## Films with (001) faces: ionisation energy, band gap and electron affinity

What follows is a table of 8 films with (001) faces. The ionisation energy, band gap and electron affinity in it were calculated at the PBE level with VASP. Before these calculations, the structures had been relaxed with a different method, PBEsol.

| crystal | crystal structure | film | ionisation energy (eV) | band gap (eV) | electron affinity (eV) |
|---|---|---|---|---|---|
| Si(001) | diamond | 10.9 Å, H-capped | 5.020 | 1.2 | 3.8 |
| TiO2(001) | P2_1/c | 9.9 Å | 7.650 | 2.8 | 4.9 |
| Bi2O3(001) | Pccn | 11.2 Å | 5.534 | 1.7 | 3.8 |
| SiGe(001) | C2/c | 13.9 Å, H-capped | 4.723 | 1.0 | 3.7 |
| RuP4(001) | P-1 | 11.6 Å | 4.942 | 0.2 | 4.7 |
| MgTi2O5(001) | Cmcm | 5.0 Å | 5.960 | 2.8 | 3.2 |
| LuVO4(001) | I4_1/a | 8.2 Å | 7.362 | 2.5 | 4.8 |
| SiO2(001) | P4_12_12 | 8.8 Å | 8.067 | 3.7 | 4.4 |

Looking down the columns, crystals with a larger band gap usually also show a higher ionisation energy. For SiGe(001) and RuP4(001), the band gap is 1.0 eV and 0.2 eV, and the ionisation energy is 4.723 eV and 4.942 eV. Here the crystal with the larger band gap has the lower ionisation energy, against the tendency. If you sort by ionisation energy, SiO2(001) comes out on top with 8.067 eV and SiGe(001) at the bottom with 4.723 eV. Among the 5 crystals that contain oxygen, the mean ionisation energy is 6.915 eV. The remaining crystals give 4.895 eV.